For 9 crystals that contain nickel we calculated the maximum atomic orbital moment and maximum atomic spin moment with PBEsol+SOC, using VASP 6.6.1. The results are collected in the table below. Before these calculations, all structures had been relaxed with r2SCAN. Do not count the mean atomic mass among the computed results. It is fixed by the formula.

<table>
<tr><th>crystal</th><th>structure</th><th>max. orbital moment of an atom (μB)</th><th>max. spin moment of an atom (μB)</th><th>mean atomic mass (u)</th></tr>
<tr><td>Al2CoNi</td><td>Heusler</td><td>0.016</td><td>0.307</td><td>43</td></tr>
<tr><td>MnNi6Sn</td><td>Fm-3m</td><td>0.017</td><td>3.320</td><td>66</td></tr>
<tr><td>La2NiO4</td><td>I4/mmm</td><td>0.021</td><td>0.671</td><td>57</td></tr>
<tr><td>LiNi8</td><td>I4/mmm</td><td>0.047</td><td>0.565</td><td>53</td></tr>
<tr><td>FeNi3</td><td>Cu3Au type</td><td>0.056</td><td>2.857</td><td>58</td></tr>
<tr><td>NiAuO2</td><td>R-3m</td><td>0.059</td><td>0.743</td><td>72</td></tr>
<tr><td>LiNiO2</td><td>R-3m</td><td>0.061</td><td>0.730</td><td>24</td></tr>
<tr><td>CoNi3</td><td>Cu3Au type</td><td>0.100</td><td>1.684</td><td>59</td></tr>
<tr><td>CoNiS2</td><td>R-3m</td><td>0.122</td><td>0.583</td><td>45</td></tr>
</table>

The maximum atomic spin moment spans a range from 0.307 μB for Al2CoNi up to 3.320 μB for MnNi6Sn. The table shows a positive tendency between mean atomic mass and maximum atomic spin moment. A higher mean atomic mass mostly comes with a larger maximum atomic spin moment. LiNi8 and LiNiO2 go against this tendency. The mean atomic mass of LiNi8 (53 u) is higher than that of LiNiO2 (24 u), yet its maximum atomic spin moment (0.565 μB) is smaller than the maximum atomic spin moment of LiNiO2 (0.730 μB). With almost equal mean atomic mass, 57 u for La2NiO4 and 58 u for FeNi3, the two crystals still differ clearly in maximum atomic spin moment, at 0.671 μB and 2.857 μB.